# Calculated maximum atomic spin moment and maximum gap near the Fermi level of aluminium vacancies

The maximum atomic spin moment and maximum gap near the Fermi level in this table belong to 15 aluminium vacancies and result from calculations with PBE in Quantum ESPRESSO.

| crystal | crystal structure | defect | max. spin moment of an atom (μB) | max. gap near the Fermi level (eV) |
|---|---|---|---|---|
| Al5GaN6 | Cm | Al vacancy (site 4 of 5), cell of 35 atoms | 0.453 | 2.611 |
| AlGaCu2O4 | P-3m1 | Al vacancy, cell of 31 atoms | 0.235 | 0.841 |
| Al3GaO6 | R3 | Al vacancy (site 1 of 3), cell of 39 atoms | 0.361 | 4.278 |
| AlGaO3 | R32 | Al vacancy, cell of 39 atoms | 0.346 | 3.528 |
| ZnAl2O4 | spinel | Al vacancy, cell of 27 atoms | 0.386 | 3.241 |
| MnAlO3 | P-1 | Al vacancy, cell of 29 atoms | 3.004 | 0.423 |
| AlN | wurtzite | Al vacancy, cell of 35 atoms | 0.445 | 3.062 |
| BaAl4PbTe8 | P422 | Al vacancy (site 2 of 2), cell of 27 atoms | 0.144 | 0.621 |
| ZnAl4CdO8 | F-43m | Al vacancy, cell of 27 atoms | 0.432 | 2.628 |
| AlInO3 | R3c | Al vacancy, cell of 39 atoms | 0.322 | 2.246 |
| CdAl2O4 | spinel | Al vacancy, cell of 27 atoms | 0.374 | 2.181 |
| Al2Ga3InN6 | Cm | Al vacancy (site 1 of 2), cell of 35 atoms | 0.473 | 0.953 |
| AlF3 | Cmcm | Al vacancy (site 2 of 2), cell of 23 atoms | 0.452 | 6.530 |
| GaAlN2 | Cm | Al vacancy (site 1 of 3), cell of 35 atoms | 0.463 | 1.876 |
| Al4GaP5 | I-4 | Al vacancy, cell of 29 atoms | 0.281 | 1.233 |

The maximum gap near the Fermi level ranges from 0.423 eV for the Al vacancy in MnAlO3 up to 6.530 eV for the Al vacancy in AlF3. Knowing the maximum atomic spin moment of a crystal here tells you little about its maximum gap near the Fermi level.